# Degree of spin polarisation near the Fermi level and maximum atomic spin moment of crystals that contain oxygen

Table 1 lists the degree of spin polarisation near the Fermi level and maximum atomic spin moment of 10 crystals that contain oxygen, calculated at the PW91 level with SIESTA. Prior to these calculations, all structures were relaxed with PBEsol. Only the mean atomic mass is derived from the formula, not from the calculations.

| crystal | degree of spin polarisation (%) | max. spin moment of an atom (μB) | mean atomic mass (u) |
|---|---|---|---|
| Ba2MnMoO6 (P4/mmm) | 15.32 | 3.282 | 52.2 |
| TiNbO4 (P-4m2) | 86.68 | 0.469 | 34.1 |
| V2AlGaO6 (R3) | 100.00 | 1.832 | 29.5 |
| BiFeO3 (P4mm) | 15.58 | 3.890 | 62.6 |
| Ba2FeMoO6 (P4/mmm) | 39.99 | 3.470 | 52.2 |
| Ba2CoMoO6 (P4/mmm) | 61.75 | 2.386 | 52.6 |
| FePbO3 (cubic perovskite) | 6.48 | 2.844 | 62.2 |
| LaCoO3 (cubic perovskite) | 79.40 | 1.312 | 49.2 |
| Na2CoNiO4 (P-3m1) | 86.66 | 0.790 | 28.5 |
| MoO2 (P4_2/mnm) | 43.38 | 1.608 | 42.6 |

With few exceptions, the mean atomic mass is lower where the degree of spin polarisation near the Fermi level is higher. One departure from this trend involves Ba2CoMoO6 and Ba2MnMoO6: although the degree of spin polarisation near the Fermi level of Ba2CoMoO6 is higher (61.75 % versus 15.32 %), its mean atomic mass, 52.6 u, is higher than that of Ba2MnMoO6, 52.2 u.